The table lists gap between filled and empty levels and maximum atomic spin moment for 8 point defects in crystals that contain arsenic, calculated at the r2SCAN+D3(BJ) level with VASP 6.6.1. Before these calculations, each structure was relaxed with r2SCAN.

```
crystal      crystal structure                                      defect  gap between filled and empty levels (eV)  max. spin moment of an atom (μB)
Ag3AsS3                    R3c                                      25% Si                                      0.61                              0.24
Rb2Al2As2O7               Imm2                                     14.3% N                                      1.45                              0.57
Al4As3P                  P-43m                  Pb-doped, cell of 32 atoms                                      0.00                              0.10
B12AsP                     R3m   B vacancy (site 3 of 4), cell of 55 atoms                                      0.58                              0.16
BeSiAs2                  I-42d                As vacancy, cell of 31 atoms                                      0.14                              0.14
Ca3AsCl3                 Pm-3m                Cl vacancy, cell of 27 atoms                                      0.84                              0.07
K2SnAs2                   Ibam                  Bi-doped, cell of 30 atoms                                      0.36                              0.10
MgSiAs2O8                 Amm2  As vacancy (site 1 of 2), cell of 23 atoms                                      0.00                              0.81
```

Maximum atomic spin moment and gap between filled and empty levels show no clear relation in this table.